# Crystals of space group P-6m2: density and formation energy

We calculated the density and formation energy of 11 crystals of space group P-6m2. The method was PET-OMAD-S. The calculations ran in UPET. The mean atomic mass comes from the formula alone. No calculation was needed for it.

<table>
<tr><th>crystal</th><th>density (g/cm³)</th><th>formation energy (eV/atom)</th><th>mean atomic mass (u)</th></tr>
<tr><td>Sr2IBr3</td><td>3.1</td><td>−1.97</td><td>90.31</td></tr>
<tr><td>CsMg2TlCl6</td><td>3.8</td><td>−1.77</td><td>59.86</td></tr>
<tr><td>Ta2Nb2VN5</td><td>10.8</td><td>−1.33</td><td>66.87</td></tr>
<tr><td>CaCdAsCl</td><td>3.9</td><td>−1.08</td><td>65.72</td></tr>
<tr><td>TaNbPb2S4</td><td>8.0</td><td>−0.97</td><td>102.06</td></tr>
<tr><td>Ta2AsP</td><td>11.9</td><td>−0.79</td><td>116.95</td></tr>
<tr><td>InAlN2</td><td>5.6</td><td>−0.41</td><td>42.45</td></tr>
<tr><td>Zn2PI</td><td>5.8</td><td>−0.14</td><td>72.16</td></tr>
<tr><td>Cd4CuAs3</td><td>7.1</td><td>0.16</td><td>92.24</td></tr>
<tr><td>CaMg14W</td><td>2.7</td><td>0.17</td><td>35.26</td></tr>
<tr><td>Cu2AgSn</td><td>8.5</td><td>0.18</td><td>88.42</td></tr>
</table>

No crystal in the table has a formation energy above that of Cu2AgSn, which is 0.18 eV/atom. No crystal has one below that of Sr2IBr3, which is −1.97 eV/atom. The density does not tell us much about the formation energy here.